This table holds calculated mean nearest-neighbour distance and Poisson's ratio for 14 crystals that contain mercury. The method was PET-MAD-S 1.6, and the program was UPET.

```
crystal              mean nearest-neighbour distance (Å)  Poisson's ratio
CdHg3Te4 (P-43m)                                   2.841           0.3992
Ag2HgSnSe4 (I-42m)                                 2.604           0.3986
Cd3HgTe4 (P-43m)                                   2.839           0.3986
CdHgSeS (P222_1)                                   2.590           0.3773
Cd2Hg5Se7 (R3m)                                    2.672           0.3717
MgHgTeSe (P3m1)                                    2.668           0.3680
HgGeTe2 (R-3m)                                     2.996           0.3587
CdHgTeSe (P3m1)                                    2.722           0.3557
Hg2PBr (R3m)                                       2.569           0.3444
ZnHg2Te2Se (Imm2)                                  2.675           0.3326
Cu2HgSiSe3S (Cm)                                   2.303           0.3245
AlHgW2O8 (C2/c)                                    1.885           0.2379
Sr3CaHg2Sn2 (P-4m2)                                3.412           0.1888
SrCa3Hg2Sn2 (P-4m2)                                3.342           0.1655
```

In this set, the mean nearest-neighbour distance does not follow the Poisson's ratio.